## Calculated density of states near the Fermi level and Fermi velocity for crystals that contain tantalum

Here are 10 crystals that contain tantalum, each with its density of states near the Fermi level and Fermi velocity. None of these numbers is measured. They come from PW91 calculations that I ran in FLEUR. The structures themselves come from an earlier relaxation with PBE.

```
crystal          DOS within 0.2 eV of the Fermi level (states/eV per atom)  mean Fermi velocity (×10⁵ m/s)
TiTaC2 (R-3m)                                                         0.30                           6.598
TaCrCN (Pmm2)                                                         0.20                           3.108
TaN (NiAs type)                                                       0.17                           4.069
TaWN (P3m1)                                                           0.61                           6.010
TaNbCN (Pmm2)                                                         0.55                           3.670
TaNb (Cmme)                                                           1.45                           4.423
TaMo3 (Cmmm)                                                          0.48                           6.704
TaW2 (Fmmm)                                                           0.46                           7.575
TaSiC2 (P3m1)                                                         0.50                           3.222
TaC (rock salt)                                                       0.32                           9.412
```

Here the Fermi velocity and the density of states near the Fermi level appear to go their own ways. If I sort the table by density of states near the Fermi level, TaNb comes out on top at 1.45 states/eV per atom and TaN at the bottom at 0.17 states/eV per atom.